For 14 sheets that contain indium, the band gap and mean nearest-neighbour distance were calculated with r2SCAN+rVV10 using the unnamed plane-wave code. The results are collected in the following table.

```
crystal                          form  band gap (eV)  mean nearest-neighbour distance (Å)
ScNb2InSe4S4                 2 layers          0.000                                2.498
Cr2InFeI4O4              single layer          0.347                                2.260
Cr2InFeCl4O4             single layer          0.715                                2.136
ScInTe3                      2 layers          0.817                                2.806
InTe                         2 layers          1.336                                2.812
InSe          turned 180°, Se over In          1.521                                2.643
In6Se5S                      2 layers          1.529                                2.612
In2SeS                       2 layers          1.661                                2.554
In2Se3                   single layer          1.680                                2.594
GaIn5Te6                 single layer          1.862                                2.752
GaInSe2                  single layer          1.981                                2.509
GaIn5Se6                 single layer          1.997                                2.591
GaIn3Se3S                single layer          2.095                                2.521
GaIn5S6                  single layer          2.267                                2.467
```

The mean nearest-neighbour distance and the band gap do not appear to be related in any systematic way here. ScNb2InSe4S4 and GaInSe2 differ little in mean nearest-neighbour distance, with 2.498 Å and 2.509 Å respectively, but considerably in band gap, with 0.000 eV and 1.981 eV. At the two ends of the range in mean nearest-neighbour distance are Cr2InFeCl4O4, with 2.136 Å, and InTe, with 2.812 Å.